**Calculated values of formation energy and mean nearest-neighbour distance for crystals that contain tin**

I ran LDA calculations in CP2K for 14 crystals that contain tin, and the table gives the formation energy and mean nearest-neighbour distance that came out of them. The mean atomic mass is given by the formula and does not depend on the calculations.

| crystal | structure | formation energy (eV/atom) | mean atomic mass (u) | mean nearest-neighbour distance (Å) |
|---|---|---|---|---|
| MgZnGeSnO6 | R3 | -2.0578 | 37.70 | 1.9300 |
| VSnBC | R3m | 0.2823 | 48.12 | 1.9866 |
| GeSn5C6 | P31m | 0.7704 | 61.52 | 2.0629 |
| SiSn3C2 | P3m1 | 0.4947 | 68.04 | 2.0974 |
| Cs2CdSnCl6 | P4/mmm | -1.6452 | 70.96 | 2.8137 |
| Si3Ge5SnPb | Cm | 0.0957 | 77.33 | 2.4216 |
| Sn6SeS5 | P-3m1 | -0.4679 | 79.29 | 2.8565 |
| CoNiSn4 | R-3m | -0.0612 | 98.74 | 2.6200 |
| In2Ag2Sn | Cm | 0.0634 | 112.82 | 2.9014 |
| SiSnPb | C2/m | 0.2731 | 118.00 | 2.5495 |
| Sn6Te5Se | C2/m | -0.2587 | 119.10 | 3.0434 |
| ZrSnTe4 | I-4 | -0.2373 | 120.06 | 2.7374 |
| La3Sn | Cu3Au type | -0.5120 | 133.86 | 3.4972 |
| LaSnPb2 | P4/mmm | -0.5505 | 168.00 | 3.3829 |

Of all the crystals here, La3Sn has the largest mean nearest-neighbour distance (3.4972 Å), while MgZnGeSnO6 has the smallest (1.9300 Å). A higher mean atomic mass usually goes with a larger mean nearest-neighbour distance here. Compare SiSnPb with Cs2CdSnCl6. Although SiSnPb has the higher mean atomic mass, 118.00 u against 70.96 u, its mean nearest-neighbour distance of 2.5495 Å is smaller than that of Cs2CdSnCl6, 2.8137 Å.